The table below lists the change in volume per atom, maximum gap near the Fermi level and distance to the site's neighbours of 10 point defects in crystals that contain sulfur, all of which were calculated with PBE in VASP.

```
crystal     crystal structure                                                               defect  change in volume (%)  max. gap near the Fermi level (eV)  mean distance to neighbours (Å)
FeS2                     Pa-3                                           Mn-doped, cell of 24 atoms                 0.871                               0.274                             2.28
Ag4SO                   P-43m                                            F-doped, cell of 24 atoms                 3.182                               0.303                             2.28
Cu2ZnSnS4                 I-4                                           Pb-doped, cell of 32 atoms                 5.483                               0.420                             2.78
MgZn4Se2S3                R3m                                                             16.7% Cl                 3.563                               0.445                             2.73
PbS                    I4/mmm                    12.5% Sb, −0.5% biaxial strain in the (001) plane                 0.139                               0.645                             2.91
Hg3SeSBr2                  C2                                                             16.7% Al                18.703                               0.917                             2.30
Cd2SeS                   P3m1                                                             5.56% Sb                 1.495                               1.005                             2.79
Zn2SeS                   P3m1                                                             16.7% Al                 3.146                               1.040                             2.46
CdZnS2                  P-4m2  In-doped, −1.5% biaxial strain in the (001) plane, cell of 32 atoms                 0.973                               1.177                             2.57
KNbSO2                   P4mm                                           Cs-doped, cell of 30 atoms                 2.890                               1.652                             3.16
```

No evident connection between the change in volume per atom and the distance to the site's neighbours can be read from the table. Within the table, Hg3SeSBr2 with 16.7% Al has the largest change in volume per atom, at 18.703 %, while PbS with 12.5% Sb has the smallest, at 0.139 %.